Each row holds one of 12 crystals that contain oxygen, together with its formation energy and band gap. The values come from PBE calculations run in SIESTA 5.4.2. Calculations of this kind do not show whether all of these crystals can be made. Some of them exist only on paper.

```
crystal       structure  formation energy (eV/atom)  band gap (eV)
NbBiO4           Pmn2_1                      -1.961            3.2
Sr2Hf3PbO9       P4/mmm                      -3.163            3.0
Zn2AlGa2InO8       C2/m                      -1.906            2.0
Ti3SnPb2O9       P4/mmm                      -2.320            1.4
ZnCdO2               Cm                      -1.226            0.2
HfCd2SnO6        P4/mmm                      -1.681            0.0
ZrHfTaO6          P-3m1                      -3.080            0.0
Sr2MnO3            Immm                      -2.486            0.0
Hf2TiVO8           P2/m                      -3.105            0.0
Ba2ScBiO6        P4/mmm                      -2.411            0.0
NaNbO2            P-3m1                      -1.791            0.0
HfWO4              Pmmm                      -2.621            0.0
```

As far as this table goes, formation energy does not follow band gap in any clear way. Of all entries, ZnCdO2 has the highest formation energy (-1.226 eV/atom) and Sr2Hf3PbO9 the lowest (-3.163 eV/atom).